The values in this table are Young's modulus and Poisson's ratio for 8 crystals that contain lanthanum, calculated in the unnamed code at the r2SCAN+rVV10 level.

| crystal | structure | Young's modulus (GPa) | Poisson's ratio |
|---|---|---|---|
| LaPd5 | P6/mmm | 132.9 | 0.35 |
| La2MnCdO6 | R-3 | 118.7 | 0.38 |
| Ba2LaNbO6 | C2/m | 115.7 | 0.36 |
| LaYI2O2 | Imma | 57.1 | 0.22 |
| LaBiTe2O | P4/nmm | 51.0 | 0.34 |
| LaBiI2O2 | P4mm | 47.4 | 0.27 |
| LaYGeI2 | P2/m | 38.8 | 0.25 |
| La2GeI2 | C2/m | 35.7 | 0.26 |

At the top end of the Young's modulus column sits LaPd5 with 132.9 GPa. At the bottom end sits La2GeI2 with 35.7 GPa. Crystals with a higher Young's modulus tend to have a higher Poisson's ratio as well, though this is a tendency rather than a strict rule. An example that does not fit is LaYI2O2 against LaBiI2O2: 57.1 GPa against 47.4 GPa in Young's modulus, but 0.22 against 0.27 in Poisson's ratio, so the Poisson's ratio of LaYI2O2 is lower. The 4 crystals that contain iodine have a mean Young's modulus of 44.8 GPa, while the rest average 104.6 GPa.